Crystals that contain barium: mean nearest-neighbour distance, elastic constant C11, shear modulus and Debye temperature

The table covers 9 crystals that contain barium. Its columns give the mean nearest-neighbour distance, elastic constant C11, shear modulus and Debye temperature, computed with r2SCAN in GPAW 26.7.0.

| crystal | structure | mean nearest-neighbour distance (Å) | C11 (GPa) | shear modulus (GPa) | elastic Debye temperature (K) |
|---|---|---|---|---|---|
| BaO | rock salt | 2.785 | 136 | 38.95 | 306.2 |
| BaCd2P2 | P-3m1 | 2.789 | 109 | 34.88 | 282.6 |
| BaCd2As2 | P-3m1 | 2.866 | 98 | 29.78 | 240.8 |
| K2BaS2 | P-3m1 | 3.110 | 49 | 13.90 | 229.9 |
| BaRh2 | cubic Laves | 2.960 | 141 | 31.42 | 225.9 |
| BaAg2S2 | P-3m1 | 2.765 | 90 | 20.16 | 217.0 |
| BaPt2 | cubic Laves | 3.002 | 161 | 40.53 | 207.8 |
| BaCl2 | fluorite | 3.185 | 56 | 12.69 | 198.5 |
| BaPb2 | CdI2 type | 3.248 | 63 | 16.96 | 143.4 |

Compare the elastic constant C11 with the shear modulus. In most cases the crystal whose elastic constant C11 is higher also has the higher shear modulus. Compare BaRh2 and BaO. BaRh2 has the higher elastic constant C11, 141 GPa against 136 GPa. But its shear modulus, 31.42 GPa, is lower than the 38.95 GPa of BaO. BaPt2 has the highest shear modulus in the table, at 40.53 GPa. BaCl2 has the lowest shear modulus, at 12.69 GPa.